### Calculated density and band gap for crystals that contain oxygen

We take 17 crystals that contain oxygen and compare their density and band gap, calculated with PBE using the unnamed plane-wave code.

\begin{tabular}{lrrr}
\hline
crystal & structure & density (g/cm³) & band gap (eV) \\
\hline
SnSiO4 & C222\_1 & 3.33 & 2.972 \\
NaYZr2O6 & Fm-3m & 4.64 & 2.479 \\
YTiAl2O6 & Imm2 & 4.75 & 0.355 \\
NbAlO4 & Pnc2 & 4.91 & 3.116 \\
MgCo2O4 & Pmmn & 5.00 & 0.631 \\
CdSiO3 & Cm & 5.01 & 0.000 \\
Li2Pd3SO8 & R-3m & 5.14 & 0.000 \\
Ta2NbBiO10 & Amm2 & 5.39 & 1.145 \\
ScAl2InCd2O8 & Pm & 5.42 & 1.571 \\
HfV3O8 & Immm & 5.96 & 0.000 \\
BiPO4 & I4\_1/amd & 6.21 & 4.355 \\
NaSr2Ta3O10 & P4/mmm & 6.29 & 2.189 \\
LuAl2GaO6 & R3 & 6.39 & 3.934 \\
ZrWSb2O2 & Cm & 6.83 & 0.000 \\
In2WO6 & P4\_2/mnm & 7.37 & 1.481 \\
SrRu2PbO6 & Imm2 & 7.85 & 0.000 \\
TaAgO3 & cubic perovskite & 8.78 & 1.724 \\
\hline
\end{tabular}

Plot band gap against density for this set and you get a scatter without an obvious trend. With density values of 6.21 g/cm³ and 6.29 g/cm³, BiPO4 and NaSr2Ta3O10 are close. Their band gaps, 4.355 eV and 2.189 eV, are far apart. The density spans from SnSiO4, at 3.33 g/cm³, to TaAgO3, at 8.78 g/cm³. PBE tends to give band gaps that are smaller than measured. PBE tends to give slightly larger volumes than measured, so the densities here are likely slightly too low.